# Computed lattice parameter c, density and volume per atom for a set of crystals of space group I4/mmm that contain germanium

Calculated lattice parameter c, density and volume per atom are given below for 10 crystals of space group I4/mmm that contain germanium. All values were obtained with CHGNet 0.3.0 using the chgnet package.

| crystal | c (Å) | density (g/cm³) | volume per atom (Å³) |
|---|---|---|---|
| MoGe2 | 8.31 | 8.63 | 15.5 |
| WGe2 | 8.33 | 11.76 | 15.5 |
| LaNi2Ge2 | 9.89 | 7.62 | 17.5 |
| YNi2Ge2 | 9.93 | 7.20 | 16.2 |
| ThRu2Ge2 | 9.94 | 10.42 | 18.5 |
| SrNi2Ge2 | 10.13 | 6.54 | 17.8 |
| LaCo2Ge2 | 10.33 | 7.78 | 17.2 |
| CaMn2Ge2 | 10.95 | 5.60 | 17.5 |
| Ca2GeO4 | 11.83 | 4.25 | 12.1 |
| Ba2GeO4 | 13.27 | 6.30 | 15.5 |

Knowing the volume per atom of a crystal in this set gives little indication of its density. The density follows from the mean atomic mass over the volume per atom. For mass in u and volume in Å³, the factor 1.6605 converts the result to g/cm³. The volume per atom is largest for ThRu2Ge2, at 18.5 Å³, and smallest for Ca2GeO4, at 12.1 Å³.